### Minimum direct gap, ionisation energy and electron affinity of films that contain zinc

Here 10 films that contain zinc are set side by side by their minimum direct gap, ionisation energy and electron affinity. Every value was computed with vdW-DF-cx using SIESTA. The crystal structures used here had previously been brought to equilibrium with PBE.

| crystal | crystal structure | film | minimum direct gap (eV) | ionisation energy (eV) | electron affinity (eV) |
|---|---|---|---|---|---|
| Ca2Zn3SnSb4(10-11) | – | 14 Å, Sn at the surface | 0.494 | 3.61 | 3.1 |
| Ca2Zn3CdSb4(10-11) | – | 14 Å, Cd at the surface | 0.622 | 3.90 | 3.4 |
| MgZn4CdO6(010) | Cm | 5.0 Å | 1.980 | 6.38 | 4.4 |
| Zn2CdHgS4(11-20) | P3m1 | 6.0 Å | 2.163 | 5.93 | 3.8 |
| ZnBe3Te2S2(11-20) | R3m | 9.6 Å | 2.250 | 5.50 | 3.7 |
| CaZn2Sb2(10-11) | – | 14 Å, Zn at the surface | 0.589 | 3.91 | 3.5 |
| Mg4ZnS5(100) | C2/m | 21.2 Å | 1.386 | 4.92 | 3.5 |
| Ca2MgZn3Sb4(10-11) | – | 14 Å, Mg at the surface | 0.559 | 3.32 | 2.8 |
| MgZn2Te3(11-20) | P3m1 | 6.7 Å | 2.179 | 5.36 | 3.2 |
| ZnSiN2(11-20) | R3m | 9.2 Å | 1.204 | 5.35 | 4.1 |

Of all the crystals listed, MgZn4CdO6(010) has the highest ionisation energy, namely 6.38 eV, and Ca2MgZn3Sb4(10-11) the lowest, namely 3.32 eV. In most cases, the crystals with the higher ionisation energy are also the ones with the larger minimum direct gap. The trend does not always hold. MgZn4CdO6(010) has a higher ionisation energy than ZnBe3Te2S2(11-20) (6.38 eV against 5.50 eV), yet its minimum direct gap is smaller: 1.980 eV compared with 2.250 eV. MgZn2Te3(11-20) and ZnSiN2(11-20) are almost identical in ionisation energy, at 5.36 eV and 5.35 eV, yet their minimum direct gap differs clearly: 2.179 eV against 1.204 eV. Taken as a group, the 4 crystals that contain calcium reach an average ionisation energy of 3.69 eV, whereas the rest average 5.57 eV.